This section reports calculated values of the volume per atom and minimum direct gap for 8 crystals that contain indium. All calculations were carried out in VASP at the PBE level.

<table>
<tr><th>crystal</th><th>structure</th><th>volume per atom (Å³)</th><th>minimum direct gap (eV)</th></tr>
<tr><td>Ba2YInTe5</td><td>Cmc2_1</td><td>37.3</td><td>0.714</td></tr>
<tr><td>Al3InSb4</td><td>P-43m</td><td>31.7</td><td>0.779</td></tr>
<tr><td>LiInBr2</td><td>P4/mmm</td><td>27.0</td><td>1.611</td></tr>
<tr><td>Al2InP2N</td><td>I-4m2</td><td>18.2</td><td>0.269</td></tr>
<tr><td>Ca2In2O5</td><td>Ima2</td><td>14.7</td><td>1.005</td></tr>
<tr><td>Sc2GaInN4</td><td>R3m</td><td>14.3</td><td>1.220</td></tr>
<tr><td>GaInCd2O5</td><td>P6_3/mmc</td><td>14.1</td><td>0.277</td></tr>
<tr><td>Sc2AlIn3N6</td><td>P2/m</td><td>11.8</td><td>0.964</td></tr>
</table>

The crystals Ba2YInTe5 and Sc2AlIn3N6 mark the two ends of the range in volume per atom, with 37.3 Å³ and 11.8 Å³, respectively. Within this set, the volume per atom shows no evident dependence on the minimum direct gap. Averaged over the 3 crystals that contain nitrogen, the volume per atom is 14.8 Å³. The average for the other crystals is 25.0 Å³.

Volumes obtained with PBE tend to be slightly larger than measured values, which makes the densities slightly too low.